Table of calculated electron affinity, ionisation energy and minimum direct gap: films that contain boron

For 9 films that contain boron, the electron affinity, ionisation energy and minimum direct gap were calculated with PBEsol, using Quantum ESPRESSO 7.5. The results are given in the table below. The crystal structures had been relaxed with PBE before these calculations were run.

| crystal | crystal structure | film | electron affinity (eV) | ionisation energy (eV) | minimum direct gap (eV) |
|---|---|---|---|---|---|
| AlB2AsP2(11-20) | P3m1 | 7.0 Å | 4.70 | 5.4 | 0.8 |
| Al5B5As8P2(11-20) | – | 9 Å, P at the surface | 4.65 | 5.0 | 0.8 |
| B2SbP(11-20) | P3m1 | 8.7 Å | 4.56 | 4.9 | 0.6 |
| Al2BAs3(11-20) | P3m1 | 7.7 Å | 4.39 | 5.2 | 0.9 |
| B2AsN(010) | Cm | 8.4 Å | 4.32 | 5.1 | 0.9 |
| BN(110) | zinc blende | 12.8 Å | 4.30 | 6.7 | 2.9 |
| BSb(110) | zinc blende | 3.7 Å | 4.16 | 4.9 | 1.7 |
| Al3B3SbN5(11-20) | – | 9 Å, Sb at the surface | 3.73 | 4.8 | 1.2 |
| AlBN2(11-20) | R3m | 5.7 Å | 2.89 | 5.3 | 2.5 |

- The minimum direct gap ranges from 0.6 eV for B2SbP(11-20) to 2.9 eV for BN(110).
- In most cases, a larger minimum direct gap goes together with a smaller electron affinity.
- Compare BN(110) and Al3B3SbN5(11-20): the minimum direct gap is larger for BN(110) (2.9 eV as opposed to 1.2 eV), yet the electron affinity of BN(110) is larger, at 4.30 eV against 3.73 eV.
- Averaged over the 3 crystals that contain phosphorus, the minimum direct gap is 0.7 eV, compared with 1.7 eV for the rest.